### Maximum atomic spin moment, degree of spin polarisation near the Fermi level and density of states near the Fermi level of crystals of space group R-3m

Using SIESTA 5.4.2 with LDA, we computed the maximum atomic spin moment, degree of spin polarisation near the Fermi level and density of states near the Fermi level of 20 crystals of space group R-3m. The table gives the values. We did not relax the structures again. They had been relaxed earlier with PBE. Calculations of this kind do not show whether all of these crystals can be made, and some of them exist only on paper.

\begin{tabular}{lrrr}
\hline
crystal & max. spin moment of an atom (μB) & degree of spin polarisation (\%) & DOS within 0.2 eV of the Fermi level (states/eV per atom) \\
\hline
Mn3Fe2O5 & 4.28 & 5 & 0.7 \\
Mn3Co2O5 & 4.18 & 25 & 1.0 \\
Mn3Cu2O5 & 4.10 & 78 & 0.5 \\
Mn2GaAg4Si & 4.00 & 14 & 0.3 \\
GaFe2Ag4Si & 3.02 & 77 & 1.2 \\
FePd & 2.95 & 70 & 1.0 \\
Fe4Pd3 & 2.86 & 71 & 1.1 \\
Fe3Ni2 & 2.65 & 72 & 1.3 \\
FeNi & 2.44 & 54 & 0.9 \\
Fe4Co3 & 2.44 & 34 & 1.4 \\
V2GaAg4Si & 2.33 & 68 & 1.0 \\
Ti4CrN5 & 2.05 & 3 & 0.5 \\
CoAg & 1.72 & 76 & 1.3 \\
Co3Ir & 1.67 & 27 & 1.5 \\
AlCo & 1.25 & 39 & 0.9 \\
NiPd & 0.79 & 77 & 1.8 \\
NiPt & 0.76 & 65 & 1.6 \\
Ni3Ir & 0.61 & 38 & 1.9 \\
Ni3Ru & 0.47 & 32 & 1.8 \\
CoMo & 0.22 & 0 & 1.3 \\
\hline
\end{tabular}

The density of states near the Fermi level and the maximum atomic spin moment mostly moved in opposite directions: where the density of states near the Fermi level was higher, the maximum atomic spin moment was usually smaller. Comparing GaFe2Ag4Si with Ti4CrN5 gave an exception. GaFe2Ag4Si had a higher density of states near the Fermi level, 1.2 states/eV per atom against 0.5 states/eV per atom, and still a maximum atomic spin moment that was larger, 3.02 μB against 2.05 μB. Mn3Fe2O5 came out with the largest maximum atomic spin moment, 4.28 μB, while CoMo had the smallest maximum atomic spin moment, 0.22 μB. Taking only the 4 crystals that contain manganese gave a mean maximum atomic spin moment of 4.14 μB. The other crystals averaged 1.76 μB.